Computed densities of states near the Fermi level of crystals that contain gold

Here you will find calculated values of the densities of states near the Fermi level for 8 crystals that contain gold. The calculations were done with MS2 in GPAW. The crystal structures had been relaxed with PBEsol before these calculations were made. The mean atomic mass depends only on the formula and is listed for reference, not as a calculated result.

| crystal | structure | mean atomic mass (u) | DOS within 0.2 eV of the Fermi level (states/eV per atom) |
|---|---|---|---|
| Mg5Au | R32 | 53.1 | 0.3 |
| Ta6AgAu | Pm-3 | 173.8 | 1.4 |
| In3Au | Fm-3m | 135.4 | 0.4 |
| HfInAu2 | Heusler | 171.8 | 0.3 |
| CeAuSn | P6_3mc | 151.9 | 2.0 |
| In2Cu2Ag2Au3 | P3m1 | 129.3 | 0.3 |
| Rb2GaAuH6 | Fm-3m | 44.4 | 0.1 |
| Cu3Au | Cu3Au type | 96.9 | 0.3 |

As a general tendency, the density of states near the Fermi level is higher where the mean atomic mass is higher. Compare HfInAu2 with In3Au. Although HfInAu2 has the higher mean atomic mass (171.8 u, against 135.4 u for In3Au), its density of states near the Fermi level of 0.3 states/eV per atom is lower than the 0.4 states/eV per atom of In3Au. Of all crystals in the table, CeAuSn has the highest density of states near the Fermi level (2.0 states/eV per atom) and Rb2GaAuH6 the lowest (0.1 states/eV per atom). Ta6AgAu and HfInAu2 are a useful pair to compare. Their mean atomic mass is nearly equal, 173.8 u and 171.8 u, while the density of states near the Fermi level differs clearly, 1.4 states/eV per atom and 0.3 states/eV per atom.